**Mean nearest-neighbour distance and formation energy across crystals that contain niobium**

The table lists the mean nearest-neighbour distance and formation energy of 8 crystals that contain niobium, calculated with PBEsol in the unnamed code. The mean atomic mass is not a result of the calculations but follows from the formula.

```
crystal,structure,mean atomic mass (u),mean nearest-neighbour distance (Å),formation energy (eV/atom)
NbWC2,P-6m2,75.2,2.2035,-0.2298
TiTa2NbCo8,R3m,81.2,2.4469,-0.2688
Nb6PbSe16,Amm2,88.2,2.5107,-0.4468
Nb3Si,P4_2/n,76.7,2.5721,-0.4728
NbSiAs,P4/nmm,65.3,2.5940,-0.6845
TaNb2N3,C2/m,68.1,2.1698,-1.1552
Nb2SnPb3O9,P4/mmm,71.3,2.1851,-1.8360
Nb2O5,Cmmm,38.0,1.9304,-2.6860
```

In most pairs of crystals, the one with the higher formation energy also has the higher mean atomic mass. Compare NbWC2 with Nb6PbSe16: NbWC2 has the higher formation energy (−0.2298 eV/atom versus −0.4468 eV/atom) but the lower mean atomic mass (75.2 u versus 88.2 u). The formation energy ranges from −2.6860 eV/atom for Nb2O5 to −0.2298 eV/atom for NbWC2.